Calculations with PBE in the unnamed code gave the mean nearest-neighbour distance, surface energy and work function of the 13 films that contain platinum listed here.

```
crystal,crystal structure,film,mean nearest-neighbour distance (Å),surface energy (J/m²),work function (eV)
PtSn3Te8(10-10),P-3m1,7.4 Å,2.85,0.23,4.803
GaHg2PtPb2(11-20),R-3m,7.1 Å,2.83,0.41,4.010
Li2PtSb(110),F-43m,9.0 Å,2.63,0.59,4.000
PtBi2(10-10),P31m,5.8 Å,2.72,0.63,4.219
FeHgPt2(110),P4/mmm,8.1 Å,2.66,1.28,4.792
Cu3AgPt(11-20),R3m,4.1 Å,2.53,1.45,4.622
Al3NiPt(11-20),P3m1,4.1 Å,2.49,1.50,4.705
PdPtSiGe(010),Pmc2_1,6.2 Å,2.40,1.60,4.770
NiPtSi2(010),Pmn2_1,10.8 Å,2.35,1.72,4.857
PtRh(101),P4/mmm,11.3 Å,2.73,1.74,5.394
Ni3Pt(111),Cu3Au type,6.3 Å,2.54,1.78,5.151
CuPt(11-20),R-3m,5.5 Å,2.59,1.87,5.081
Al2GaPtRu2(100),Cmmm,4.2 Å,2.60,1.99,4.810
```

The calculated surface energy was highest for Al2GaPtRu2(100) (1.99 J/m²) and lowest for PtSn3Te8(10-10) (0.23 J/m²). A higher surface energy generally went together with a larger work function. Against this tendency, the work function of Cu3AgPt(11-20) (4.622 eV) was smaller than that of PtSn3Te8(10-10) (4.803 eV), even though its surface energy was higher (1.45 J/m² against 0.23 J/m²).